## The band gap, minimum optical phonon frequency and density of crystals of space group P-42_1m from calculation

Calculations with VASP at the PBE level supply the band gap, minimum optical phonon frequency and density of the 8 crystals of space group P-42_1m assembled in the table.

```
crystal  band gap (eV)  min. optical phonon at Γ (cm⁻¹)  density (g/cm³)
PtIrO4            0.00                          -123.70            11.22
HfSiO4            3.15                            92.54             7.28
ZrHfO4            3.73                            93.40             7.17
MgSb2O6           0.00                           103.65             5.59
NbVO4             0.00                            79.16             5.18
TiGeO4            1.46                            20.20             4.99
ZrSiO4            2.73                            36.08             4.86
TiSiO4            1.58                           -58.51             4.16
```

Knowing the band gap of a crystal in this set says little about its minimum optical phonon frequency, since the two vary without any evident pattern. The minimum optical phonon frequency climbs at each step through TiSiO4 -58.51 cm⁻¹, ZrSiO4 36.08 cm⁻¹, HfSiO4 92.54 cm⁻¹, a series in which only one element moves down its group. The minimum optical phonon frequency spans the range from -123.70 cm⁻¹ for PtIrO4 to 103.65 cm⁻¹ for MgSb2O6. Band gaps obtained with PBE generally fall below the measured values. Because PBE tends to give slightly larger volumes than those measured, the densities derived from it are usually slightly too low. Where the table reports a negative phonon frequency, this should be read as an imaginary frequency, which in turn shows that the crystal is not stable in the form considered.